Silicon vacancies in crystals that contain carbon and their calculated defect formation energy, maximum shift of a host atom and outward shift of the neighbours

For 7 silicon vacancies in crystals that contain carbon, the defect formation energy, maximum shift of a host atom and outward shift of the neighbours given below were obtained from PET-MAD-S 1.6 calculations performed in UPET.

```
crystal   crystal structure                                                defect  defect formation energy (eV)  max. shift of a host atom (Å)  mean outward shift of neighbours (Å)
Si4GeC                 Imm2            Si vacancy (site 1 of 4), cell of 29 atoms                         1.500                            0.5                                −0.373
TiSi2C3                P3m1            Si vacancy (site 1 of 4), cell of 47 atoms                         6.690                            1.1                                 0.251
SiC                  P6_3mc            Si vacancy (site 1 of 3), cell of 47 atoms                         6.771                            0.3                                 0.240
TaSi2C3                P3m1            Si vacancy (site 2 of 4), cell of 47 atoms                         6.823                            0.3                                 0.294
NbSi3C4                P3m1            Si vacancy (site 3 of 3), cell of 31 atoms                         6.929                            0.3                                 0.275
Si3Ge2C               I-4m2  Si vacancy (next to 2 Ge and 2 Si), cell of 29 atoms                         1.645                            0.5                                −0.332
Si2Ge5C5                 Pm            Si vacancy (3-fold site), cell of 23 atoms                         1.036                            2.0                                 0.000
```

Crystals with a larger maximum shift of a host atom tend to have a lower defect formation energy. Comparing the Si vacancy in TiSi2C3 with the Si vacancy in Si4GeC gives a counterexample. The maximum shift of a host atom of the Si vacancy in TiSi2C3 (1.1 Å) exceeds that of the Si vacancy in Si4GeC (0.5 Å), while the defect formation energy of the Si vacancy in TiSi2C3 (6.690 eV) is higher than that of the Si vacancy in Si4GeC (1.500 eV).

The energies given are for neutral defects, where atoms are exchanged with the pure elements.